Films with (110) faces: work function, mean nearest-neighbour distance and surface energy

Below are the work function, mean nearest-neighbour distance and surface energy of 10 films with (110) faces. They were calculated with GPAW, using PBE.

```
crystal,crystal structure,film,work function (eV),mean nearest-neighbour distance (Å),surface energy (J/m²)
SrCa(110),P4/mmm,11.5 Å,2.527,3.9816,0.387
CdO(110),rock salt,15.2 Å,4.961,2.3283,1.154
Al2Cu(110),antifluorite,6.1 Å,4.450,2.5064,1.239
Al2NiCu(110),P4/mmm,6.2 Å,4.638,2.4985,1.269
ZrCdCu2(110),Heusler,4.5 Å,4.195,2.7454,1.283
AlNi(110),CsCl type,8.2 Å,4.770,2.4592,1.578
AlFe(110),CsCl type,4.1 Å,4.379,2.5706,1.731
TiPtSi(110),half-Heusler,6.3 Å,4.146,2.4813,2.064
TiTaRu2(110),P4/mmm,8.8 Å,4.550,2.6372,2.250
Fe(110),bcc,22.0 Å,4.792,2.4574,2.487
```

No clear relation between surface energy and mean nearest-neighbour distance was seen in this table. Fe(110) had the highest surface energy in the table (2.487 J/m²), and SrCa(110) had the lowest surface energy (0.387 J/m²).